## Defect formation energy, outward shift of the neighbours and maximum shift of a host atom of tin vacancies

The following table collects calculated defect formation energy, outward shift of the neighbours and maximum shift of a host atom for 9 tin vacancies. We obtain them with PET-OMAD-S in UPET 0.3.1.

```
crystal    crystal structure                                                                             defect  defect formation energy (eV)  mean outward shift of neighbours (Å)  max. shift of a host atom (Å)
Ti2SnC              P6_3/mmc             Sn vacancy, +1.6% biaxial strain in the (0001) plane, cell of 31 atoms                          2.04                                 0.009                          0.028
CuAu5Sn6                 R-3                                                       Sn vacancy, cell of 23 atoms                          1.45                                 0.015                          0.100
Li3Ag3Sn2               Pmm2  Sn vacancy (site 1 of 2), −1% biaxial strain in the (001) plane, cell of 31 atoms                          1.50                                -0.022                          0.153
Ge7Sn                  I-42m                                                       Sn vacancy, cell of 31 atoms                          2.23                                -0.491                          0.505
Na2HgSn                F-43m                                                       Sn vacancy, cell of 31 atoms                          0.65                                -0.265                          0.573
GeSn                    P3m1                                         Sn vacancy (site 1 of 4), cell of 31 atoms                          2.44                                -0.467                          0.576
Si2GeSn                 Pmm2                Sn vacancy, +2% biaxial strain in the (001) plane, cell of 31 atoms                          2.41                                -0.472                          0.641
SiGe3Sn4                  Pm                                         Sn vacancy (site 1 of 4), cell of 31 atoms                          2.14                                -0.569                          0.652
Si3Sn                     R3                                         Sn vacancy (site 3 of 3), cell of 23 atoms                          2.90                                -0.535                          1.459
```

- The lowest defect formation energy belongs to the Sn vacancy in Na2HgSn (0.65 eV), the highest defect formation energy to the Sn vacancy in Si3Sn (2.90 eV).
- When we move to crystals whose defect formation energy is higher, the maximum shift of a host atom mostly becomes larger too.
- Compare the Sn vacancy in Ti2SnC with the Sn vacancy in Na2HgSn: the defect formation energy is 2.04 eV for the Sn vacancy in Ti2SnC and 0.65 eV for the Sn vacancy in Na2HgSn, while the maximum shift of a host atom is 0.028 Å and 0.573 Å. So the crystal with the higher defect formation energy here has the smaller maximum shift of a host atom.